The table lists the surface energy and density of states near the Fermi level of 10 films with (010) faces, calculated with LDA in CP2K 2026.2.

```
crystal         crystal structure    film  surface energy (J/m²)  DOS within 0.2 eV of the Fermi level (states/eV per atom)
TiSi(010)                    Cmmm  12.3 Å                    1.5                                                      0.661
TiMoSi2(010)               P2_1/m   4.0 Å                    2.2                                                      0.730
ScTiN2(010)                  Pmmn   6.6 Å                    1.6                                                      0.301
VNi2(010)                    Immm   8.8 Å                    3.6                                                      1.235
TiMo(010)                    Cmmm   6.9 Å                    2.6                                                      1.075
Si2Ge2SnC(010)               Imm2   7.7 Å                    1.2                                                      0.401
ZnAg3(010)                   C2/m   4.3 Å                    1.3                                                      0.282
TiGe2(010)                   Fddd   6.4 Å                    1.6                                                      0.484
MnCoSi(010)                  Pnma   7.1 Å                    2.9                                                      0.670
TiSi2(010)                   Fddd   8.3 Å                    2.3                                                      0.517
```

The highest surface energy in the table is that of VNi2(010), 3.6 J/m², and the lowest is that of Si2Ge2SnC(010), 1.2 J/m². For most crystals in the table, a higher density of states near the Fermi level corresponds to a higher surface energy. TiSi(010) has a higher density of states near the Fermi level than ScTiN2(010) (0.661 states/eV per atom against 0.301 states/eV per atom), but its surface energy is lower (1.5 J/m² against 1.6 J/m²). The density of states near the Fermi level of TiSi(010) is 0.661 states/eV per atom and that of MnCoSi(010) is 0.670 states/eV per atom, almost equal. Their surface energies differ clearly, 1.5 J/m² against 2.9 J/m².